**Iron-doped crystals that contain silicon: distance to the site's neighbours, density of states near the Fermi level and change in volume per atom**

Below are the distance to the site's neighbours, density of states near the Fermi level and change in volume per atom of 20 iron-doped crystals that contain silicon, all computed with PBEsol using VASP.

\begin{tabular}{lrrrrr}
\hline
crystal & crystal structure & defect & mean distance to neighbours (Å) & DOS within 0.4 eV of the Fermi level (states/eV per atom) & change in volume (\%) \\
\hline
MoSiC2 & P3m1 & Fe-doped, cell of 32 atoms & 1.89 & 0.39 & -1.6 \\
VSiC2 & R3m & Fe-doped, cell of 28 atoms & 1.93 & 0.46 & -0.7 \\
HfCoNiSi2 & I-4m2 & Fe-doped, cell of 25 atoms & 2.24 & 0.65 & 0.1 \\
NiSi2 & fluorite & Fe-doped, cell of 24 atoms & 2.28 & 0.23 & -1.6 \\
CoSi2 & R-3m & Fe-doped, −2.25\% biaxial strain in the (111) plane, cell of 24 atoms & 2.28 & 0.40 & 0.3 \\
CoNiSi4 & Pmmn & Fe-doped, cell of 24 atoms & 2.29 & 0.24 & 0.2 \\
Co3NiSi8 & Pm-3m & Fe-doped, cell of 24 atoms & 2.29 & 0.31 & 0.2 \\
CoNi2Si6 & Immm & Fe-doped, cell of 36 atoms & 2.29 & 0.18 & 0.0 \\
CoCuSi4 & R-3m & Fe-doped, cell of 24 atoms & 2.29 & 0.29 & -0.3 \\
CoPtSi4 & P4/mmm & Fe-doped, cell of 24 atoms & 2.30 & 0.26 & 0.1 \\
CoIrSi4 & R-3m & Fe-doped, cell of 24 atoms & 2.31 & 0.38 & -2.5 \\
TaIrSi & Pnma & Fe-doped, cell of 24 atoms & 2.33 & 0.37 & -1.2 \\
NiPtSi2 & P4mm & Fe-doped, cell of 32 atoms & 2.33 & 0.23 & -1.8 \\
CoPdSi4 & P4/mmm & Fe-doped, cell of 24 atoms & 2.34 & 0.30 & -2.6 \\
LaRuSi & P4/nmm & Fe-doped, cell of 24 atoms & 2.35 & 0.69 & -0.9 \\
CaNi4Si2Pb & P-6m2 & Fe-doped, cell of 32 atoms & 2.40 & 0.63 & 0.0 \\
NaAlSi & P4/nmm & Fe-doped, +0.75\% biaxial strain in the (001) plane, cell of 24 atoms & 2.44 & 0.31 & -0.5 \\
CoNi3Si4 & Pm & Fe-doped, +2\% biaxial strain in the (100) plane, cell of 32 atoms & 2.46 & 0.32 & 0.0 \\
W3MoSi8 & Cmmm & Fe-doped, cell of 36 atoms & 2.57 & 0.15 & -0.8 \\
Pt2Si & Fmmm & Fe-doped, +1.2\% biaxial strain in the (110) plane, cell of 24 atoms & 2.66 & 0.35 & -0.4 \\
\hline
\end{tabular}

Fe-doped CoSi2 has the largest change in volume per atom in the table, 0.3 %, and Fe-doped CoPdSi4 the smallest change in volume per atom, -2.6 %. There is no clear link between change in volume per atom and distance to the site's neighbours here.